### A look at the band gap, formation energy and lattice parameter a of crystals of space group I-4 that contain sulfur

Using VASP and HSE06, I worked out the band gap, formation energy and lattice parameter a of 9 crystals of space group I-4 that contain sulfur. The results are gathered in the table. The mean atomic mass is not a result of the calculations. I read it off the formula.

| crystal | band gap (eV) | mean atomic mass (u) | formation energy (eV/atom) | a (Å) |
|---|---|---|---|---|
| InTlAg2S4 | 0.99 | 82.9 | −0.3757 | 5.930 |
| In4SeC2S | 1.31 | 74.3 | 0.1053 | 5.631 |
| CuAgHgSiS4 | 1.57 | 66.0 | −0.4599 | 5.550 |
| AlGaAg2S4 | 2.73 | 55.1 | −0.7591 | 5.752 |
| Ga4SeC2S | 2.25 | 51.7 | −0.1982 | 5.158 |
| MgZnGaAgS4 | 3.05 | 49.4 | −0.9350 | 5.666 |
| Sc2CuAgS4 | 2.51 | 48.7 | −1.3047 | 5.598 |
| MgCuAgSiS4 | 2.77 | 44.0 | −0.7871 | 5.471 |
| Al4SeC2S | 2.30 | 30.4 | −0.6085 | 5.092 |

Of all the crystals in the table, InTlAg2S4 has the largest lattice parameter a, 5.930 Å. The smallest lattice parameter a, 5.092 Å, belongs to Al4SeC2S. Crystals with a higher mean atomic mass mostly turn out to have a larger lattice parameter a as well. The tendency does not hold for CuAgHgSiS4 compared with MgZnGaAgS4. Although the mean atomic mass of CuAgHgSiS4 is higher (66.0 u against 49.4 u), its lattice parameter a, 5.550 Å, is smaller than the 5.666 Å of MgZnGaAgS4. On average, the lattice parameter a is 5.294 Å for the 3 crystals that contain selenium and 5.661 Å for the rest.